Data on minimum direct gap and effective hole mass for crystals that contain magnesium

For each of 11 crystals that contain magnesium, the table gives minimum direct gap and effective hole mass. The values come from calculations with PBE+D3(BJ), carried out in SIESTA 5.4.2. The calculations used structures previously relaxed with PBEsol.

```
crystal,minimum direct gap (eV),hole mass (mₑ)
Mg2SiO4 (P-3m1),4.761,3.4
Mg2Zn2OF6 (Pmmn),4.064,2.7
MgZnSn2O6 (R3),2.139,2.1
Mg3ZnSe4 (R-3m),1.479,0.6
Mg3Zn5O8 (P3m1),1.395,0.9
MgZn3O4 (P3m1),1.389,0.7
MgCd4Se5 (I-4m2),1.082,0.3
MgZn2CdO4 (Cm),0.879,0.6
MgCd2HgTe4 (Pm),0.849,0.2
MgCu2SnS4 (I-4),0.515,0.4
MgZn2CdO4 (P3m1),0.508,0.6
```

Where the minimum direct gap is larger, the effective hole mass is mostly larger as well. An exception is MgCd4Se5: its minimum direct gap is larger than that of MgZn2CdO4 (P3m1) (1.082 eV against 0.508 eV), but its effective hole mass is smaller (0.3 mₑ against 0.6 mₑ). A further exception is Mg3ZnSe4: its minimum direct gap is larger than that of MgZn3O4 (1.479 eV against 1.389 eV), yet its effective hole mass is smaller (0.6 mₑ against 0.7 mₑ). MgCd2HgTe4 has the smallest effective hole mass in the table, at 0.2 mₑ. The largest effective hole mass, 3.4 mₑ, is found for Mg2SiO4. The 7 crystals that contain oxygen have a mean effective hole mass of 1.6 mₑ, the remaining ones a mean of 0.4 mₑ. These results do not indicate whether every crystal listed can be made. Some of them exist only on paper.